# Table of formation energy, elastic constant C44, Young's modulus and Poisson's ratio for crystals of space group Im-3m

These are my SevenNet-0 results from SevenNet 0.13.0 for 10 crystals of space group Im-3m, listing the formation energy, elastic constant C44, Young's modulus and Poisson's ratio of each.

```
crystal      formation energy (eV/atom)  C44 (GPa)  Young's modulus (GPa)  Poisson's ratio
Ba4Sn3PbO12                      −2.097      72.40                  187.6            0.247
Ba4HfSn3O12                      −2.540      85.04                  213.3            0.251
Nb4Co7Ge6                        −0.395      56.81                  164.9            0.362
V3Sb7                            −0.061      20.06                   54.0            0.373
Hf3NbAl12                        −0.449      29.20                   60.5            0.407
Al7Pt3                           −0.815      13.92                   56.9            0.421
AgMo7                             0.190      30.89                   91.0            0.431
In4Pt                            −0.218       8.19                   23.6            0.443
Ta7In                             0.087      18.07                   47.9            0.456
FeMo7                             0.038       7.26                   49.5            0.467
```

The formation energy ranges from −2.540 eV/atom for Ba4HfSn3O12 up to 0.190 eV/atom for AgMo7. In general, the Poisson's ratio and the formation energy go up together here. Where the Poisson's ratio is higher, the formation energy tends to be higher too. I'd point to Al7Pt3 and Nb4Co7Ge6 as one exception. The Poisson's ratio is 0.421 for Al7Pt3 and 0.362 for Nb4Co7Ge6, while the formation energy is −0.815 eV/atom for Al7Pt3 and −0.395 eV/atom for Nb4Co7Ge6, so the formation energy of Al7Pt3 is lower despite its higher Poisson's ratio.